Crystals of space group R3: computed mean nearest-neighbour distance and density

For 9 crystals of space group R3, the mean nearest-neighbour distance and density were calculated with PET-MAD-S 1.6 using UPET, and the results are collected in the following table. As for the mean atomic mass, it follows from the formula rather than from the calculations.

```
crystal	mean nearest-neighbour distance (Å)	mean atomic mass (u)	density (g/cm³)
PtBiSb	2.73	175.3	11.92
CuAuSn2	2.65	124.5	9.90
Ni3PtSi4	2.36	60.4	8.32
Zr6CN3	2.27	60.1	6.79
LuAl2GaS6	2.41	49.1	4.27
ScAlGa2S6	2.40	40.4	3.58
MgCdGe2O6	1.93	37.8	5.99
Sc3GaO6	2.01	30.1	4.47
Mg2VBO6	1.64	20.6	3.61
```

Where the mean atomic mass is higher, the density is mostly higher too. For LuAl2GaS6 and MgCdGe2O6 the tendency does not hold. With 49.1 u, the mean atomic mass of LuAl2GaS6 is higher than the 37.8 u of MgCdGe2O6, yet its density, 4.27 g/cm³, is lower than 5.99 g/cm³. Density equals mean atomic mass over volume per atom. For LuAl2GaS6, the volume per atom is 19.076 Å³, compared with 10.473 Å³ for MgCdGe2O6, and this outweighs the heavier atoms, so LuAl2GaS6 is less dense. Likewise, ScAlGa2S6 has a higher mean atomic mass than Sc3GaO6 (40.4 u versus 30.1 u), while its density is lower, with 3.58 g/cm³ for ScAlGa2S6 against 4.47 g/cm³ for Sc3GaO6. Despite having heavier atoms, ScAlGa2S6 is less dense than Sc3GaO6. This follows entirely from the room those atoms occupy: 18.708 Å³ per atom, whereas Sc3GaO6 needs only 11.160 Å³. The density spans from 3.58 g/cm³ for ScAlGa2S6 up to 11.92 g/cm³ for PtBiSb.